The following table collects the formation energy, shear modulus and longitudinal speed of sound for 8 crystals that contain aluminium. Every entry comes from a calculation with MACE-MPA-0 in MACE.

| crystal | formation energy (eV/atom) | shear modulus (GPa) | longitudinal speed of sound (km/s) |
|---|---|---|---|
| ScAl3Ga2B2N8 (Cm) | -0.980 | 104 | 8.936 |
| TaNb3Al4O16 (Immm) | -2.909 | 103 | 7.926 |
| CaHfAl2O6 (P4/mmm) | -3.041 | 117 | 7.514 |
| Al2GeSnO6 (R3) | -2.181 | 67 | 6.714 |
| HfAl2SnO6 (R3) | -2.742 | 65 | 6.062 |
| ScAlBi2O6 (R-3) | -2.347 | 65 | 4.946 |
| AlGa2Sb2As (Imm2) | -0.225 | 27 | 4.275 |
| Ba3Al3SiGe2 (R32) | -0.452 | 30 | 4.265 |

Of all the crystals listed, CaHfAl2O6 has the highest shear modulus, 117 GPa, while AlGa2Sb2As has the lowest, 27 GPa. There is a clear tendency here: where the longitudinal speed of sound is higher, the shear modulus is usually higher too. An exception appears with ScAl3Ga2B2N8 and CaHfAl2O6. Although ScAl3Ga2B2N8 has the higher longitudinal speed of sound (8.936 km/s against 7.514 km/s), its shear modulus of 104 GPa is lower than the 117 GPa of CaHfAl2O6. Among the crystals, 5 contain oxygen. Their shear modulus averages 83 GPa, and that of the other crystals averages 54 GPa.